## Crystals that contain gold: volume per atom and density of states near the Fermi level

The table below lists 8 crystals that contain gold with their volume per atom and density of states near the Fermi level, all calculated with AM05 in SIESTA.

| crystal | structure | volume per atom (Å³) | DOS within 0.2 eV of the Fermi level (states/eV per atom) |
|---|---|---|---|
| AuPb2 | I4/mcm | 25.67 | 0.37 |
| CuAgAu2Sn2 | Immm | 18.92 | 0.34 |
| Au3Sn | P-6m2 | 19.04 | 0.31 |
| InAg2Au | P4/mmm | 17.74 | 0.28 |
| MgAu | CsCl type | 17.55 | 0.27 |
| AgAu | R-3m | 16.79 | 0.26 |
| LiAu3 | I4/mmm | 16.17 | 0.22 |
| InAuPd2 | P4/mmm | 16.28 | 0.18 |

Crystals with a larger volume per atom tend to have a higher density of states near the Fermi level as well, though not in every case. For Au3Sn against CuAgAu2Sn2 it works the other way: the larger volume per atom belongs to Au3Sn (19.04 Å³ against 18.92 Å³), but the density of states near the Fermi level of Au3Sn is lower (0.31 states/eV per atom against 0.34 states/eV per atom). Looking at the density of states near the Fermi level, AuPb2 comes out on top with 0.37 states/eV per atom, and InAuPd2 comes last with 0.18 states/eV per atom.